Calculations with WC in SIESTA were carried out for 7 crystals of space group P-62m that contain silicon. The resulting mean nearest-neighbour distance and lattice parameter c are summarized in the table.

```
crystal,mean nearest-neighbour distance (Å),c (Å)
NbWSi,2.560,3.3202
NbReSi,2.533,3.2838
Pd2Si,2.473,3.4198
NbCrSi,2.466,3.2887
NbMnSi,2.445,3.4581
Pt2Si,2.444,3.5354
Ni2Si,2.335,2.6906
```

When the crystals are compared by lattice parameter c, no consistent pattern in the mean nearest-neighbour distance emerges. Values of the lattice parameter c range from 2.6906 Å for Ni2Si to 3.5354 Å for Pt2Si. In the sequence Ni2Si 2.6906 Å, Pd2Si 3.4198 Å, Pt2Si 3.5354 Å, only one element changes, moving down its group, and the lattice parameter c increases throughout.